# Table of formation energy, volume per atom, maximum zone-centre phonon frequency without LO shift and minimum optical phonon frequency, crystals of space group R-3

The table lists 10 crystals of space group R-3 with their formation energy, volume per atom, maximum zone-centre phonon frequency without LO shift and minimum optical phonon frequency, calculated with PBEsol in SIESTA 5.4.2.

```
crystal	formation energy (eV/atom)	volume per atom (Å³)	max. phonon at Γ, no LO shift (cm⁻¹)	min. optical phonon at Γ (cm⁻¹)
MgSiO3	-2.8571	8.954	783.30	281
CoNiS3	-0.5110	14.044	407.21	171
MgNi4S6	-0.5555	14.297	412.65	125
ScInBi2O6	-2.0200	14.366	640.64	110
ScGaBi2O6	-2.1200	12.684	674.04	96
ScAlBi2O6	-2.4289	12.053	696.84	86
Sr2LaTaO6	-3.2909	15.079	773.80	85
Ba2LaTaO6	-3.3102	15.957	782.81	35
Ba2TaBiO6	-2.7027	15.671	767.52	22
Sr2ScTaO6	-3.4566	12.981	838.88	-31
```

Formation energy: maximum for CoNiS3 (-0.5110 eV/atom), minimum for Sr2ScTaO6 (-3.4566 eV/atom). A tendency is seen for the formation energy to be lower in crystals whose maximum zone-centre phonon frequency without LO shift is higher. An exception is MgSiO3: its maximum zone-centre phonon frequency without LO shift is higher than that of Sr2LaTaO6 (783.30 cm⁻¹ against 773.80 cm⁻¹), yet its formation energy is higher (-2.8571 eV/atom against -3.2909 eV/atom). With only one element changing down its group, the formation energy increases throughout: ScAlBi2O6 -2.4289 eV/atom, ScGaBi2O6 -2.1200 eV/atom, ScInBi2O6 -2.0200 eV/atom. Imaginary phonon frequencies are recorded in the table with a negative sign. Any such entry shows that the structure is not stable in this form. These results do not establish that every crystal listed can be made. Some have been described only on paper.